The following table gives change in volume per atom, density of states near the Fermi level and substitution energy for each of 8 point defects in crystals that contain niobium, as calculated at the PBEsol level in the unnamed code.

| crystal | crystal structure | defect | change in volume (%) | DOS within 0.4 eV of the Fermi level (states/eV per atom) | substitution energy (eV) |
|---|---|---|---|---|---|
| Ta5NbN6 | Cm | Ru-doped, cell of 24 atoms | 0.6 | 0.231 | 4.5 |
| NbW2Mo2C5 | P3m1 | Fe-doped, cell of 40 atoms | -1.0 | 0.288 | 1.5 |
| NbWSi3Ge | Pm | Sb-doped, cell of 24 atoms | 2.6 | 0.272 | 1.5 |
| Ta2NbC3 | Immm | S-doped, cell of 30 atoms | 2.9 | 0.346 | 0.9 |
| NbSi3C4 | P3m1 | B-doped, cell of 32 atoms | 0.6 | 0.283 | 0.8 |
| Nb2GaC | P6_3/mmc | Al-doped, cell of 32 atoms | 0.1 | 0.391 | 0.1 |
| Ta3Nb2VC3 | P3m1 | Ti-doped, cell of 36 atoms | -0.4 | 0.454 | -0.2 |
| NbWCN | Pmm2 | Zr-doped, −4.5% biaxial strain in the (010) plane, cell of 32 atoms | 1.1 | 0.199 | -0.5 |

Of all entries, Zr-doped NbWCN shows the lowest substitution energy, -0.5 eV, and Ru-doped Ta5NbN6 the highest, 4.5 eV. No clear connection between the substitution energy and the density of states near the Fermi level can be seen in these data. The defects are neutral, and their energies refer to atoms exchanged with the pure elements.